# Table of lattice parameter b, volume per atom, formation energy and density for crystals of space group P2_1/m that contain nitrogen

This table contains 10 crystals of space group P2_1/m that contain nitrogen. For each, the lattice parameter b, volume per atom, formation energy and density were calculated with PET-MAD-S 1.6 in UPET.

```
crystal    b (Å)  volume per atom (Å³)  formation energy (eV/atom)  density (g/cm³)
Zr2HfN3    3.236                  12.0                     −1.9640              9.3
ZrHfTiN3   3.161                  11.1                     −1.9416              8.9
Hf2GeN4    3.360                  14.7                     −1.1842              7.9
Zr2TiN3    3.176                  11.3                     −1.9360              6.7
HfGe2N4    3.190                  13.6                     −0.6619              6.6
Sc2GaInN4  3.157                  11.2                     −1.1055              6.1
HfSiGeN4   3.114                  13.0                     −1.0007              6.1
Ge2SnN4    3.188                  13.7                     −0.0246              5.5
Sc3AlN4    3.095                  10.5                     −1.9837              4.3
Si2GeN4    2.958                  11.0                     −0.9310              4.0
```

Across the table, the lattice parameter b mostly increases with the volume per atom. Compared with ZrHfTiN3, HfSiGeN4 has a larger volume per atom (13.0 Å³ against 11.1 Å³) but a lattice parameter b that is smaller (3.114 Å against 3.161 Å). This pair runs against the tendency. Averaged over the 5 crystals that contain hafnium, the lattice parameter b is 3.212 Å. For the remaining crystals it is 3.115 Å. Hf2GeN4 shows the largest lattice parameter b in the table, 3.360 Å. The smallest lattice parameter b, 2.958 Å, belongs to Si2GeN4. The calculations say nothing about whether every crystal here can be made. Some have so far existed only on paper.